## Computed band gap and formation energy of crystals of space group I-4 that contain arsenic

The band gap and formation energy in the following table were computed in Quantum ESPRESSO 7.5 with PBE, for 18 crystals of space group I-4 that contain arsenic. The mean atomic mass in the table is not a result of the calculations. It follows directly from the formula.

| crystal | mean atomic mass (u) | band gap (eV) | formation energy (eV/atom) |
|---|---|---|---|
| VInHg2As4 | 108 | 0.000 | 0.07 |
| VInCd2As4 | 86 | 0.000 | -0.04 |
| VZn2InAs4 | 75 | 0.000 | -0.08 |
| AlIn4As5 | 86 | 0.000 | -0.29 |
| Ga5As4P | 68 | 0.425 | -0.37 |
| Al4GaAs5 | 55 | 1.434 | -0.46 |
| LiNiAsO4 | 29 | 0.000 | -1.19 |
| CrAsO4 | 32 | 0.000 | -1.26 |
| LiFeAsO4 | 29 | 0.000 | -1.34 |
| LiCdAsO4 | 37 | 2.587 | -1.44 |
| LiZnAsO4 | 30 | 3.061 | -1.53 |
| VBi2AsO8 | 56 | 2.450 | -1.60 |
| BAsO4 | 25 | 4.226 | -1.62 |
| AlAsO4 | 28 | 4.228 | -1.91 |
| Al4As3PO16 | 26 | 4.328 | -2.09 |
| ScAsO4 | 31 | 4.458 | -2.12 |
| Al2AsPO8 | 24 | 4.515 | -2.27 |
| Al4AsP3O16 | 22 | 4.854 | -2.45 |

Looking down the columns, the crystals with the higher formation energy usually have the smaller band gap. This does not hold for Ga5As4P and LiFeAsO4. Although Ga5As4P has a higher formation energy, -0.37 eV/atom against -1.34 eV/atom, its band gap of 0.425 eV is larger than the 0.000 eV of LiFeAsO4. Of Al4GaAs5 and CrAsO4, Al4GaAs5 has the higher formation energy, -0.46 eV/atom to -1.26 eV/atom, and still its band gap (1.434 eV) is larger than that of CrAsO4 (0.000 eV). So this pair breaks the tendency too.